**Films with (11-20) faces that contain nitrogen compared by mean nearest-neighbour distance, surface energy and density of states near the Fermi level**

We calculated the mean nearest-neighbour distance, surface energy and density of states near the Fermi level of 7 films with (11-20) faces that contain nitrogen with r2SCAN, using the unnamed code, and list them in the table.

```
crystal        crystal structure   film  mean nearest-neighbour distance (Å)  surface energy (J/m²)  DOS within 0.2 eV of the Fermi level (states/eV per atom)
Re3N(11-20)                P-6m2  5.6 Å                               2.1348                   3.78                                                       0.54
ZrHfCN(11-20)                R3m  9.7 Å                               2.1963                   3.32                                                       0.34
HfMoCN(11-20)               P3m1  8.9 Å                               2.1127                   2.78                                                       0.54
Ti6NO2(11-20)              P-31m  5.1 Å                               2.0022                   2.72                                                       1.23
ZrNbN2(11-20)              P-6m2  4.6 Å                               2.0404                   2.50                                                       0.71
MoN(11-20)              P6_3/mmc  5.6 Å                               2.0736                   2.46                                                       0.50
WN(11-20)                WC type  8.5 Å                               2.1283                   1.85                                                       0.46
```

On the whole, the mean nearest-neighbour distance is smaller where the density of states near the Fermi level is higher, although the rule is not strict. Not every pair fits, however. Compared with MoN(11-20), Re3N(11-20) has the higher density of states near the Fermi level, 0.54 states/eV per atom against 0.50 states/eV per atom, and still its mean nearest-neighbour distance of 2.1348 Å is larger than the 2.0736 Å of MoN(11-20). Of the crystals in the table, ZrHfCN(11-20) has the largest mean nearest-neighbour distance, at 2.1963 Å, while Ti6NO2(11-20) has the smallest, at 2.0022 Å.